Worked example on cadmium-doped crystals: substitution energy, distance to the site's neighbours, density of states near the Fermi level and change in volume per atom

In the table, 7 cadmium-doped crystals appear with their substitution energy, distance to the site's neighbours, density of states near the Fermi level and change in volume per atom. Each value was calculated with PBEsol in the unnamed code.

```
crystal      crystal structure                      defect  substitution energy (eV)  mean distance to neighbours (Å)  DOS within 0.4 eV of the Fermi level (states/eV per atom)  change in volume (%)
PtSi                      Pnma  Cd-doped, cell of 32 atoms                       0.5                             2.74                                                        0.2                 1.267
Ti2InN                P6_3/mmc  Cd-doped, cell of 32 atoms                       0.2                             3.01                                                        0.5                 0.083
Ba2SrPt3Sb3                R32  Cd-doped, cell of 36 atoms                       1.5                             2.70                                                        0.5                -0.365
Co                         fcc  Cd-doped, cell of 27 atoms                       1.3                             2.56                                                        1.1                 2.669
TiSi                      Pnma  Cd-doped, cell of 32 atoms                       2.7                             2.67                                                        0.5                 2.080
AgPd2Sn                 P4/mmm  Cd-doped, cell of 32 atoms                       0.6                             2.86                                                        0.5                 1.205
ZnAl4Ni                   I422  Cd-doped, cell of 24 atoms                       1.2                             2.63                                                        0.4                 2.704
```

When the crystals were compared by distance to the site's neighbours and by change in volume per atom, a larger distance to the site's neighbours was mostly matched by a smaller change in volume per atom. For Cd-doped AgPd2Sn compared with Cd-doped Ba2SrPt3Sb3, the tendency was reversed. The distance to the site's neighbours was 2.86 Å against 2.70 Å, while the change in volume per atom was 1.205 % against -0.365 %, so Cd-doped AgPd2Sn had the larger distance to the site's neighbours and still the larger change in volume per atom. The defects were neutral, and their energies were for atoms exchanged with the pure elements.